### Computed density and Fermi velocity for crystals that contain silver

Here we look at 10 crystals that contain silver. For each one, r2SCAN calculations in VASP gave the density and Fermi velocity shown in the table.

```
crystal           density (g/cm³)  mean Fermi velocity (×10⁵ m/s)
AgSn (R-3m)                   8.6                           13.16
AlAg2 (I4/mmm)                8.2                           12.74
ZnAg (Fd-3m)                  9.1                           14.77
Cu3Ag (C2/m)                  9.5                           10.69
Cu2AgPt (Pmm2)               12.7                            7.35
AgBi2 (P6/mmm)               10.3                            9.60
CoAg (NiAs type)              9.6                            5.84
NiAgIr2 (P4mm)               16.2                            3.17
CdAg2Pb (F-43m)              10.2                           10.92
InNiAgAu (F-43m)             12.1                            8.83
```

Crystals with a higher Fermi velocity mostly have a lower density. One pair that goes against it is ZnAg (Fermi velocity 14.77 ×10⁵ m/s, density 9.1 g/cm³) and AlAg2 (Fermi velocity 12.74 ×10⁵ m/s, density 8.2 g/cm³). ZnAg has the higher Fermi velocity, yet its density is higher. NiAgIr2 has the highest density, 16.2 g/cm³, and AlAg2 the lowest, 8.2 g/cm³.